The values in the following table, the band gap, electron affinity and ionisation energy of 7 films with (110) faces, were obtained from HSE03 calculations in the unnamed code. The calculations use crystal structures that had already been relaxed with another method, PBEsol.

```
crystal         crystal structure                    film  band gap (eV)  electron affinity (eV)  ionisation energy (eV)
InCuSe2(110)                I-42d                  10.2 Å            1.3                     4.3                     5.5
Zn2CuPbO4(110)                  –  8 Å, Pb at the surface            1.6                     4.0                     5.6
MgZn2CuO4(110)                  –  8 Å, Mg at the surface            2.8                     3.0                     5.8
AlInP2(110)                Pmc2_1                  10.4 Å            2.1                     3.7                     5.8
Zn2CuGeO4(110)                  –  8 Å, Ge at the surface            2.3                     3.7                     6.1
Y2Si2O7(110)                 C2/m                  10.7 Å            5.6                     1.7                     7.3
TiO2(110)                P4_2/mnm                   9.7 Å            2.6                     5.7                     8.4
```

The ionisation energy and the band gap largely go together: a higher ionisation energy usually comes with a larger band gap. Zn2CuGeO4(110) and MgZn2CuO4(110) provide a counterexample. The ionisation energy of Zn2CuGeO4(110) is higher (6.1 eV against 5.8 eV), but the band gap of Zn2CuGeO4(110) is smaller (2.3 eV against 2.8 eV). Among the crystals, 4 contain copper. Their band gap averages 2.0 eV, while that of the others averages 3.4 eV.